This table holds 8 films with (11-20) faces. Each row gives the electron affinity and surface energy, calculated with PBEsol in VASP 6.6.1.

| crystal | crystal structure | film | electron affinity (eV) | surface energy (J/m²) |
|---|---|---|---|---|
| Be4CdSe2S3(11-20) | R3m | 3.6 Å | 3.2 | 0.355 |
| MgZn2S3(11-20) | R3m | 5.8 Å | 3.3 | 0.538 |
| MgS(11-20) | wurtzite | 18.1 Å | 3.2 | 0.605 |
| AlGa4P5(11-20) | R3m | 3.8 Å | 3.8 | 0.718 |
| SrCa4S5(11-20) | R-3m | 4.0 Å | 2.0 | 0.809 |
| ZnSiCS(11-20) | R3m | 6.6 Å | 3.9 | 0.995 |
| B2SbAs(11-20) | R3m | 3.5 Å | 4.2 | 1.045 |
| InAlN2(11-20) | P3m1 | 9.9 Å | 4.3 | 1.473 |

As a rule, a higher surface energy comes with a larger electron affinity. The rule is a tendency, not a law. An exception is SrCa4S5(11-20) against MgZn2S3(11-20). Its surface energy is higher (0.809 J/m² against 0.538 J/m²), yet its electron affinity is smaller (2.0 eV against 3.3 eV). The electron affinity ranges from 2.0 eV for SrCa4S5(11-20) to 4.3 eV for InAlN2(11-20). Group the crystals. Those that contain sulfur (5 of them) average 3.1 eV in electron affinity. The remaining ones average 4.1 eV.